Calculated minimum direct gap and ionisation energy of films that contain lead

For 16 films that contain lead, the minimum direct gap and ionisation energy were obtained from r2SCAN calculations carried out with VASP 6.6.1, and the results are collected in the following table. Before the calculations, the structures were relaxed with PBEsol.

```
crystal          crystal structure    film  minimum direct gap (eV)  ionisation energy (eV)
Pb6SeS5(010)                  C2/m  18.9 Å                    0.289                   4.259
YAuPb(110)            half-Heusler   4.8 Å                    0.518                   3.835
SnPb2TeSe2(010)               Immm  13.1 Å                    0.658                   4.031
SnPbSeS(11-20)                 R3m   6.3 Å                    0.727                   4.292
CdPb3Te4(100)                 C2/m  21.9 Å                    0.932                   4.249
Pb4SeS3(10-10)                R-3m   3.6 Å                    0.951                   4.582
PbHCl(11-20)              P6_3/mmc   5.9 Å                    0.995                   4.337
PbTe(001)                rock salt   9.6 Å                    1.026                   4.597
SnPbSe2(11-20)                R-3m   8.5 Å                    1.046                   4.655
Pb2TeSe(11-20)                R-3m   8.9 Å                    1.232                   4.875
PbSnS2(110)                 P4/mmm  11.7 Å                    1.272                   4.300
Pb5TeSe4(11-20)               R-3m   8.7 Å                    1.329                   4.890
Sn2PbSe3(11-20)              P-3m1   4.2 Å                    1.636                   4.877
Pb2SeS(11-20)                 P3m1   7.6 Å                    2.022                   4.725
CdPbSeS(11-20)                 R3m   8.0 Å                    2.249                   5.151
PbF2(010)                     Pnma   3.9 Å                    5.161                   7.159
```

Among the crystals in the table, PbF2(010) has the highest ionisation energy, at 7.159 eV, while YAuPb(110) has the lowest, at 3.835 eV. As a rule, those crystals whose minimum direct gap is larger also have an ionisation energy that is higher. Not every crystal fits. PbSnS2(110) has a larger minimum direct gap than PbTe(001) (1.272 eV against 1.026 eV), but a lower ionisation energy (4.300 eV against 4.597 eV).